**Calculated elastic constant C44 and elastic constant C12 of crystals that contain cadmium**

This page gathers elastic constant C44 and elastic constant C12 for 12 crystals that contain cadmium. None of these numbers are measured. They come from r2SCAN+D3(BJ) calculations run in the unnamed code.

```
crystal     structure  C44 (GPa)  C12 (GPa)
TiCd2SiO6       Fm-3m        128        172
CdS          wurtzite         14         55
Zn3CdSe4        P-43m         34         54
Zn2Cd4TeS5       P3m1         16         48
Zn3CdTe4        P-43m         29         40
CdTe         wurtzite         11         36
Cd3TeS2         I-4m2         21         35
CdPSe3            R-3          9         31
CdAsSe3           R-3          9         28
Na6CdBr8        Fm-3m         10          9
Na6CdI8         Fm-3m          8          7
CdI2         P4_2/nmc          7          3
```

The elastic constant C44 ranges from 7 GPa for CdI2 up to 128 GPa for TiCd2SiO6. Crystals with a higher elastic constant C44 tend to have a higher elastic constant C12 as well, though not in every case. Compare Zn3CdTe4 with CdS: Zn3CdTe4 has a higher elastic constant C44 (29 GPa versus 14 GPa), and still its elastic constant C12 of 40 GPa is lower than the 55 GPa of CdS.